Formation energy, band gap and mean nearest-neighbour distance for crystals that contain potassium

Calculations with r2SCAN in VASP supplied the formation energy, band gap and mean nearest-neighbour distance shown here for 11 crystals that contain potassium. The mean atomic mass needs no calculation beyond the formula itself.

<table>
<tr><th>crystal</th><th>structure</th><th>mean atomic mass (u)</th><th>formation energy (eV/atom)</th><th>band gap (eV)</th><th>mean nearest-neighbour distance (Å)</th></tr>
<tr><td>KHgBr3</td><td>cubic perovskite</td><td>96</td><td>−1.1604</td><td>0.000</td><td>3.01</td></tr>
<tr><td>K3MoI6</td><td>Fm-3m</td><td>97</td><td>−1.2212</td><td>2.051</td><td>3.16</td></tr>
<tr><td>KNaSe</td><td>half-Heusler</td><td>47</td><td>−1.2254</td><td>2.547</td><td>3.16</td></tr>
<tr><td>K2SnPbO4</td><td>P-6m2</td><td>59</td><td>−1.3072</td><td>1.342</td><td>2.21</td></tr>
<tr><td>K2GeBr6</td><td>P2_1/c</td><td>70</td><td>−1.3428</td><td>1.393</td><td>2.69</td></tr>
<tr><td>KScPBr</td><td>R3m</td><td>49</td><td>−1.5140</td><td>2.453</td><td>2.84</td></tr>
<tr><td>KTlCl2</td><td>P-3m1</td><td>79</td><td>−1.6682</td><td>4.183</td><td>3.16</td></tr>
<tr><td>KSbO3</td><td>R-3</td><td>42</td><td>−1.8433</td><td>3.540</td><td>2.12</td></tr>
<tr><td>KZnCO3F</td><td>P-6m2</td><td>26</td><td>−1.8706</td><td>2.077</td><td>1.68</td></tr>
<tr><td>KNb2CuO6</td><td>R32</td><td>38</td><td>−2.4117</td><td>0.400</td><td>2.06</td></tr>
<tr><td>KBaTiNbO6</td><td>F-43m</td><td>41</td><td>−3.1301</td><td>2.029</td><td>2.16</td></tr>
</table>

Across the table, mean atomic mass mostly increases along with mean nearest-neighbour distance, so a larger mean nearest-neighbour distance tends to mean a higher mean atomic mass. For KNaSe (mean nearest-neighbour distance 3.16 Å, mean atomic mass 47 u) and K2GeBr6 (mean nearest-neighbour distance 2.69 Å, mean atomic mass 70 u), the tendency fails: the larger mean nearest-neighbour distance belongs to KNaSe, yet its mean atomic mass is lower.